The table below lists the band gaps of 14 crystals that contain nitrogen, calculated with mBJ in VASP 6.6.1. The crystal structures had been relaxed with PBE beforehand. The mean atomic mass column was taken from the formula, not from the calculations.

| crystal | band gap (eV) | mean atomic mass (u) |
|---|---|---|
| GaIn3N4 (P-43m) | 0.89 | 59 |
| Y2Sc2InN5 (I4/mmm) | 1.30 | 45 |
| Sc2InN3 (P-3m1) | 1.98 | 41 |
| Sc5InN6 (Cmmm) | 1.26 | 35 |
| YSc4GaN6 (P2/c) | 1.49 | 35 |
| ScAlGa2N4 (Pm) | 3.63 | 33 |
| GaAlN2 (P-4m2) | 3.74 | 31 |
| Si3Ge3N8 (P-6) | 4.15 | 30 |
| Al2GaN3 (P-3m1) | 3.49 | 28 |
| Al6P5N (P31m) | 2.29 | 28 |
| ScAlN2 (P3m1) | 4.14 | 25 |
| Al6GaBN8 (P-42m) | 4.66 | 22 |
| AlN (rock salt) | 5.55 | 20 |
| AlN (P6_3/mmc) | 4.45 | 20 |

In most cases, the crystals with the larger band gap showed the lower mean atomic mass. The trend did not hold for GaAlN2 compared with Al6P5N. Although GaAlN2 had the larger band gap (3.74 eV versus 2.29 eV), its mean atomic mass (31 u) was higher than that of Al6P5N (28 u). Of the entries, 4 contain indium. Their mean band gap was 1.36 eV, against 3.76 eV for the others. Of all entries, AlN (rock salt) had the largest band gap (5.55 eV) and GaIn3N4 the smallest (0.89 eV).